Here 7 point defects in crystals that contain tellurium appear with their distance to the site's neighbours and change in volume per atom, each computed with PBE using VASP.

| crystal | crystal structure | defect | mean distance to neighbours (Å) | change in volume (%) |
|---|---|---|---|---|
| ZnSnTe2 | Pm | 12.5% Ag | 3.323 | −3.4 |
| Sb2As2Te5Se | Cm | P-doped, cell of 30 atoms | 2.901 | −2.5 |
| PbTe | rock salt | P-doped, cell of 32 atoms | 3.029 | −1.5 |
| HgTe | zinc blende | 25% Sb | 2.789 | −1.3 |
| CdHg6Te5Se2 | R3m | 6.67% Sb | 2.766 | −0.3 |
| Ba3Zn3P2TeO14 | P321 | Ge-doped, cell of 46 atoms | 1.775 | 1.0 |
| Ni5Te8 | P-3m1 | 6.25% I | 2.713 | 1.3 |

ZnSnTe2 with 12.5% Ag has the largest distance to the site's neighbours in the table, 3.323 Å, and Ge-doped Ba3Zn3P2TeO14 the smallest, 1.775 Å. The change in volume per atom and the distance to the site's neighbours largely move in opposite directions. P-doped PbTe and P-doped Sb2As2Te5Se go against this tendency: P-doped PbTe has the larger change in volume per atom (−1.5 % against −2.5 %), yet its distance to the site's neighbours is larger (3.029 Å against 2.901 Å).